Crystals with the zinc-blende structure and their mean nearest-neighbour distance, bulk modulus and cohesive energy

Here we collect 7 crystals with the zinc-blende structure. For each one the table gives the mean nearest-neighbour distance, bulk modulus and cohesive energy, calculated with AFQMC using the unnamed code with VASP 6.6.1.

| crystal | mean nearest-neighbour distance (Å) | bulk modulus (GPa) | cohesive energy (eV/atom) |
|---|---|---|---|
| BN | 1.562 | 389.37 | 6.780 |
| BAs | 2.069 | 142.09 | 4.626 |
| MgO | 1.980 | 131.80 | 5.026 |
| GaAs | 2.448 | 84.14 | 3.391 |
| AlAs | 2.460 | 79.35 | 3.884 |
| MgS | 2.446 | 61.32 | 3.983 |
| MgSe | 2.567 | 52.58 | 3.585 |

If you compare pairs of crystals, the one with the larger mean nearest-neighbour distance mostly has the lower cohesive energy. Not every pair follows this. For AlAs the mean nearest-neighbour distance is 2.460 Å and the cohesive energy is 3.884 eV/atom. For GaAs they are 2.448 Å and 3.391 eV/atom. So the larger mean nearest-neighbour distance here comes with the higher cohesive energy. Replacing one element by the next heavier member of its group lowers the cohesive energy at each step: MgO 5.026 eV/atom, MgS 3.983 eV/atom, MgSe 3.585 eV/atom. The cohesive energy ranges from 3.391 eV/atom for GaAs up to 6.780 eV/atom for BN.